## Results for molybdenum vacancies: outward shift of the neighbours and maximum shift of a host atom

We calculated the outward shift of the neighbours and maximum shift of a host atom of 6 molybdenum vacancies with MACE-MPA-0+D3(BJ), using MACE 0.3.16. The results are collected in the table.

| crystal | crystal structure | defect | mean outward shift of neighbours (Å) | max. shift of a host atom (Å) |
|---|---|---|---|---|
| WMoSe2S2 | P-6m2 | Mo vacancy, −1.5% biaxial strain in the (0001) plane, cell of 23 atoms | -0.1 | 0.14 |
| Mo4Se7S | Cm | Mo vacancy (site 3 of 4), cell of 23 atoms | -0.1 | 0.15 |
| MoSeS | P-6m2 | Mo vacancy (next to 6 Se), +0.8% biaxial strain in the (0001) plane, cell of 23 atoms | -0.1 | 0.13 |
| WMoSe4 | Pmma | Mo vacancy, cell of 23 atoms | -0.1 | 0.16 |
| MoS2 | P6_3/mmc | Mo vacancy, +1% biaxial strain in the (0001) plane, cell of 23 atoms | -0.1 | 0.11 |
| Mo2TeSeS2 | P3m1 | Mo vacancy (next to 3 S and 3 Te), cell of 23 atoms | -0.1 | 0.21 |

The outward shift of the neighbours does not follow the maximum shift of a host atom in any clear way here. No crystal in the table exceeds the maximum shift of a host atom of the Mo vacancy in Mo2TeSeS2, which is 0.21 Å, and none falls below that of the Mo vacancy in MoS2, which is 0.11 Å.